Calculations with PBE, carried out in VASP 6.6.1, provided the effective hole mass and formation energy of the 13 crystals that contain gallium given in the table.

| crystal | structure | hole mass (mₑ) | formation energy (eV/atom) |
|---|---|---|---|
| GaBSbP | R3m | 0.190 | −0.043 |
| Al2GaIn3N6 | C2/m | 0.594 | −0.135 |
| Ga2Te3 | Cc | 0.202 | −0.320 |
| Ga6AsP5 | P3m1 | 0.218 | −0.395 |
| Al3Ga3AsP5 | P1 | 0.259 | −0.503 |
| GaAlP2 | R3m | 0.259 | −0.525 |
| AlGaPN | Pmc2_1 | 0.404 | −0.547 |
| ScAl2Ga2N5 | P-1 | 0.692 | −0.818 |
| YAl4GaN6 | P3m1 | 0.907 | −1.141 |
| Sc2Al2GaN5 | C2/m | 0.473 | −1.179 |
| Sc4Al2GaN7 | I4mm | 0.356 | −1.354 |
| Zn2Ga2CdO6 | R3m | 0.928 | −1.473 |
| ScGa2BiO6 | R3 | 2.362 | −2.028 |

- Where the effective hole mass is larger, the formation energy is mostly lower.
- An exception to this trend is Al2GaIn3N6: its effective hole mass is larger than that of GaAlP2 (0.594 mₑ vs 0.259 mₑ), yet its formation energy is higher (−0.135 eV/atom vs −0.525 eV/atom).
- A mean formation energy of −1.345 eV/atom is obtained for the 4 crystals that contain scandium, compared with −0.565 eV/atom for the rest.
- The formation energy is highest for GaBSbP (−0.043 eV/atom) and lowest for ScGa2BiO6 (−2.028 eV/atom).